**Calculated mean nearest-neighbour distance, ionisation energy, band gap and surface energy for a set of films that contain chlorine**

The table below gives the mean nearest-neighbour distance, ionisation energy, band gap and surface energy of 10 films that contain chlorine, all calculated with r2SCAN in the unnamed plane-wave code.

```
crystal             crystal structure    film  mean nearest-neighbour distance (Å)  ionisation energy (eV)  band gap (eV)  surface energy (J/m²)
CaClF(11-20)                 P6_3/mmc   9.8 Å                                2.427                    6.78          5.743                    0.7
ThCl4(110)                   I4_1/amd  11.9 Å                                2.694                    8.53          4.091                    0.3
Li2ClF(11-20)                    P3m1  10.7 Å                                1.936                    7.64          6.331                    0.0
NaLi2Sc3N3Cl3(010)                 Cm  10.0 Å                                2.175                    4.74          2.803                    1.2
InCl(001)                        Cmcm   6.8 Å                                2.778                    5.39          2.313                    0.2
Li5NCl2(11-20)                   R-3m   9.0 Å                                2.118                    3.59          2.052                    0.5
Na4MgTe2Cl2(100)               I4/mmm   5.9 Å                                2.746                    4.93          2.710                    0.1
BaCl2(10-10)                    P-62m  13.8 Å                                3.081                    7.21          5.296                    0.3
Na3Ag2Cl5(010)                   Immm   8.3 Å                                2.751                    5.52          2.762                    0.2
Cs4TlCl5(110)                      I4   7.6 Å                                3.290                    5.17          4.484                    0.2
```

Of the crystals in the table, Li2ClF(11-20) has the largest band gap, 6.331 eV, and Li5NCl2(11-20) the smallest band gap, 2.052 eV. Crystals with a larger band gap mostly have a higher ionisation energy as well, though not without exceptions.

CaClF(11-20) and ThCl4(110) go against this. The band gap of CaClF(11-20) is larger (5.743 eV against 4.091 eV), but its ionisation energy is lower (6.78 eV against 8.53 eV). NaLi2Sc3N3Cl3(010) is another exception. Its band gap is larger than that of InCl(001) (2.803 eV against 2.313 eV), yet its ionisation energy is lower (4.74 eV against 5.39 eV). The 3 crystals that contain sodium have a mean band gap of 2.758 eV. For the others the mean is 4.330 eV.